Calculations with HSE06 in the unnamed plane-wave code give the lattice parameter b and lattice parameter a of 7 crystals of space group P2/c that contain oxygen, collected in the table below.

```
crystal    b (Å)  a (Å)
NbGaO4      5.57  4.602
TaGaO4      5.57  4.596
ScNbO4      5.68  4.807
ScTaO4      5.69  4.801
ZnMoO4      5.78  4.700
AlGaCu2O4   5.84  5.923
NbTlO4      5.90  4.968
```

By and large, the larger the lattice parameter a, the larger the lattice parameter b. ScNbO4 and ZnMoO4 go against this tendency. ScNbO4 has the larger lattice parameter a (4.807 Å against 4.700 Å), yet its lattice parameter b is smaller than that of ZnMoO4: 5.68 Å compared with 5.78 Å. Looking at lattice parameter a alone, AlGaCu2O4 leads with 5.923 Å, and TaGaO4 trails with 4.596 Å.